**Calculated outward shift of the neighbours, maximum shift of a host atom and maximum gap near the Fermi level for point defects in crystals that contain indium**

Here we turn to 19 point defects in crystals that contain indium. Their outward shift of the neighbours, maximum shift of a host atom and maximum gap near the Fermi level, as calculated with PBE+D3(BJ) in VASP 6.6.1, are listed in the table that follows.

<table>
<tr><th>crystal</th><th>crystal structure</th><th>defect</th><th>mean outward shift of neighbours (Å)</th><th>max. shift of a host atom (Å)</th><th>max. gap near the Fermi level (eV)</th></tr>
<tr><td>In2SeS</td><td>Cm</td><td>In vacancy (site 1 of 6), cell of 35 atoms</td><td>-0.4</td><td>1.513</td><td>0.7</td></tr>
<tr><td>Ga3InSe3S</td><td>P3m1</td><td>Ga vacancy (next to 1 Ga and 3 Se), cell of 31 atoms</td><td>-0.3</td><td>1.368</td><td>0.7</td></tr>
<tr><td>GaIn3Se4</td><td>P3m1</td><td>In vacancy (site 1 of 3), cell of 31 atoms</td><td>-0.8</td><td>1.359</td><td>0.2</td></tr>
<tr><td>InSe</td><td>R3m</td><td>In vacancy (site 2 of 2), cell of 27 atoms</td><td>-0.8</td><td>1.347</td><td>0.7</td></tr>
<tr><td>GaIn3Se3S</td><td>P3m1</td><td>In vacancy (next to 1 In and 3 Se), cell of 31 atoms</td><td>-0.8</td><td>1.244</td><td>0.3</td></tr>
<tr><td>Ga3InTe4</td><td>P3m1</td><td>Ga vacancy (site 2 of 3), cell of 31 atoms</td><td>-0.5</td><td>1.231</td><td>0.3</td></tr>
<tr><td>Ga2In2Se3S</td><td>R3m</td><td>Ga vacancy (next to 1 In and 3 S), cell of 31 atoms</td><td>-0.5</td><td>1.218</td><td>0.2</td></tr>
<tr><td>Ga7InSe8</td><td>Cm</td><td>Ga vacancy (site 2 of 7), cell of 31 atoms</td><td>-0.6</td><td>1.115</td><td>0.4</td></tr>
<tr><td>Ga3InSe4</td><td>P3m1</td><td>Ga vacancy (site 1 of 3), −1% biaxial strain in the (0001) plane, cell of 31 atoms</td><td>-0.5</td><td>0.823</td><td>0.5</td></tr>
<tr><td>Ga2In2SeS3</td><td>P3m1</td><td>Se-on-Ga antisite (site 2 of 2), cell of 32 atoms</td><td>0.2</td><td>0.809</td><td>0.7</td></tr>
<tr><td>GaIn5Se5S</td><td>P3m1</td><td>Se vacancy (site 3 of 5), cell of 35 atoms</td><td>-0.4</td><td>0.368</td><td>0.5</td></tr>
<tr><td>InS</td><td>R3m</td><td>S vacancy (site 1 of 2), cell of 27 atoms</td><td>-0.3</td><td>0.311</td><td>0.9</td></tr>
<tr><td>In4TeSe2S</td><td>R3m</td><td>S vacancy, cell of 31 atoms</td><td>-0.3</td><td>0.277</td><td>0.4</td></tr>
<tr><td>Ga3InSeS3</td><td>P3m1</td><td>In-on-Ga antisite (site 1 of 3), cell of 32 atoms</td><td>0.1</td><td>0.250</td><td>1.1</td></tr>
<tr><td>GaInS2</td><td>R3m</td><td>S vacancy (next to 3 Ga), cell of 27 atoms</td><td>-0.2</td><td>0.247</td><td>0.7</td></tr>
<tr><td>GaInSeS</td><td>R3m</td><td>S vacancy, cell of 27 atoms</td><td>-0.2</td><td>0.209</td><td>0.5</td></tr>
<tr><td>GaInSe2</td><td>P6_3mc</td><td>Ga-on-In antisite, cell of 32 atoms</td><td>-0.1</td><td>0.170</td><td>0.4</td></tr>
<tr><td>In4Se3S</td><td>P3m1</td><td>In-on-S antisite, cell of 32 atoms</td><td>0.0</td><td>0.147</td><td>0.4</td></tr>
<tr><td>Ga3InSe2S2</td><td>P3m1</td><td>S-on-Se antisite (site 2 of 2), cell of 32 atoms</td><td>0.0</td><td>0.036</td><td>0.9</td></tr>
</table>

We can see a general tendency here: where the maximum shift of a host atom is larger, the outward shift of the neighbours is mostly smaller. The tendency does not hold for the Ga vacancy in Ga3InSe3S and the Ga vacancy in Ga7InSe8. With a larger maximum shift of a host atom (1.368 Å against 1.115 Å), the Ga vacancy in Ga3InSe3S still has a larger outward shift of the neighbours (-0.3 Å against -0.6 Å).

Another case of this kind is the Se-on-Ga antisite in Ga2In2SeS3 set beside the S vacancy in GaInSeS: the maximum shift of a host atom of the Se-on-Ga antisite in Ga2In2SeS3 is larger (0.809 Å versus 0.209 Å), whereas its outward shift of the neighbours is larger, 0.2 Å against -0.2 Å for the S vacancy in GaInSeS. In the table, the In vacancy in In2SeS has the largest maximum shift of a host atom and the S-on-Se antisite in Ga3InSe2S2 the smallest, with values of 1.513 Å and 0.036 Å respectively. A similar maximum shift of a host atom does not guarantee a similar outward shift of the neighbours. For the Ga vacancy in Ga3InSe3S and the In vacancy in GaIn3Se4 the maximum shift of a host atom is 1.368 Å and 1.359 Å, but the outward shift of the neighbours is -0.3 Å and -0.8 Å.